Calculated volume per atom, minimum direct gap, formation energy and effective hole mass for crystals that contain indium

We calculated the volume per atom, minimum direct gap, formation energy and effective hole mass of 10 crystals that contain indium with MS2. The calculations were run in GPAW, and the results are collected in the table below.

```
crystal       structure  volume per atom (Å³)  minimum direct gap (eV)  formation energy (eV/atom)  hole mass (mₑ)
In4SeC2S            I-4                21.216                    0.628                       0.168           0.153
InBN2              P3m1                10.334                    0.839                       0.163           0.371
InBN2             P-4m2                 9.879                    0.909                       0.014           0.317
In3BP4            P-43m                21.340                    1.136                      -0.092           0.496
Na2InCuP2         P-4m2                19.465                    0.434                      -0.287           0.231
TaInPt     half-Heusler                19.710                    1.067                      -0.393           0.252
Na2LiInP2         P-4m2                20.349                    0.958                      -0.536           0.305
LiInTe2           P-4m2                32.567                    1.271                      -0.647           0.361
ScInN2            P-4m2                14.992                    1.912                      -0.811           1.125
ScAl2InN4          P4mm                10.319                    1.148                      -0.977           0.529
```

The formation energy and the minimum direct gap tend to run in opposite directions here. Where the formation energy is higher, the minimum direct gap is mostly smaller. Compare InBN2 (P3m1) with Na2InCuP2: the formation energy of InBN2 (P3m1) is higher (0.163 eV/atom against -0.287 eV/atom), while its minimum direct gap is larger (0.839 eV against 0.434 eV). This runs against the tendency. The largest minimum direct gap in the table belongs to ScInN2 (1.912 eV). The smallest minimum direct gap belongs to Na2InCuP2 (0.434 eV).